Band gaps for a set of crystals of space group R-3

For 8 crystals of space group R-3, the band gaps were calculated with HSE06, using VASP 6.6.1. The values are collected below. Structural relaxation was done first, with LDA, and the calculations here were run on the resulting structures. Mean atomic masses are given for comparison. They follow from the formula and are not an output of the calculations.

```
crystal    band gap (eV)  mean atomic mass (u)
AlGaO3               6.3                 28.94
MgGeO3               6.1                 28.99
Li2MoSnO6            3.8                 32.45
La2ScAlO6            6.2                 44.58
La2AlGaO6            5.9                 47.05
La2YAlO6             6.3                 48.97
La2GaInO6            5.4                 55.84
La2LuAlO6            6.4                 57.58
```

Sorted by band gap, the crystals show no clear pattern in their mean atomic masses.